Crystals of space group Cm and their calculated Poisson's ratio, longitudinal speed of sound and maximum zone-centre phonon frequency without LO shift

For each of 12 crystals of space group Cm, the workflow calculated the Poisson's ratio, longitudinal speed of sound and maximum zone-centre phonon frequency without LO shift with PET-OMAD-S, using UPET. The results are collected in the following table.

```
crystal	Poisson's ratio	longitudinal speed of sound (km/s)	max. phonon at Γ, no LO shift (cm⁻¹)
Mg2ZnPbTe4	0.335	2.625	257
Sn9C	0.339	3.446	528
In2CdSnSb4	0.299	3.493	181
ZnCd2Hg2S5	0.363	3.817	306
Ge9Pb	0.269	4.085	272
MgZn3Hg2S6	0.351	4.240	367
Ta2SbPS2	0.254	4.320	404
AlGaIn4P6	0.290	5.156	400
Al5InP6	0.291	6.792	448
WMo2N3	0.258	7.313	632
TaSi3C4	0.265	7.686	1094
YSc4InN6	0.223	8.086	627
```

Looking at the Poisson's ratio column, ZnCd2Hg2S5 stands at the top with 0.363, whereas YSc4InN6, at 0.223, has the lowest Poisson's ratio of the table. Comparing the columns shows that a lower longitudinal speed of sound mostly accompanies a higher Poisson's ratio, even if the pattern has exceptions. The tendency does not hold for ZnCd2Hg2S5 and Mg2ZnPbTe4. Here the crystal with the higher Poisson's ratio is ZnCd2Hg2S5 (0.363 against 0.335), but the longitudinal speed of sound of ZnCd2Hg2S5 (3.817 km/s) is higher than that of Mg2ZnPbTe4 (2.625 km/s). A similar Poisson's ratio, 0.269 for Ge9Pb and 0.265 for TaSi3C4, does not lead to a similar longitudinal speed of sound here: the values are 4.085 km/s and 7.686 km/s.